# Density of states near the Fermi level and work function of films with (100) faces, computed values

The table below lists the density of states near the Fermi level and work function of 7 films with (100) faces, all calculated with LDA in GPAW 26.7.0. The geometries were taken from an earlier relaxation with PBEsol.

| crystal | crystal structure | film | DOS within 0.2 eV of the Fermi level (states/eV per atom) | work function (eV) |
|---|---|---|---|---|
| Ta2AsP(100) | Imm2 | 10.1 Å | 0.5 | 4.9 |
| MgCu2O3(100) | Pmmn | 6.0 Å | 0.8 | 4.7 |
| AlCuAg(100) | C2/m | 13.1 Å | 0.3 | 4.7 |
| TiSi2(100) | Cmcm | 5.3 Å | 0.9 | 4.6 |
| Ti2Si3Ge(100) | C2 | 4.2 Å | 0.7 | 4.5 |
| Ta2NbW3(100) | – | 10 Å, Nb at the surface | 1.3 | 4.2 |
| LiZr(100) | P4/nmm | 6.0 Å | 1.2 | 3.3 |

The work function is largest for Ta2AsP(100), at 4.9 eV, and smallest for LiZr(100), at 3.3 eV. The work function and the density of states near the Fermi level tend to move in opposite directions: where the work function is larger, the density of states near the Fermi level is mostly lower. The tendency does not hold for every pair. Ta2AsP(100) has the larger work function (4.9 eV against 4.7 eV for AlCuAg(100)), yet its density of states near the Fermi level of 0.5 states/eV per atom is higher than that of AlCuAg(100), at 0.3 states/eV per atom.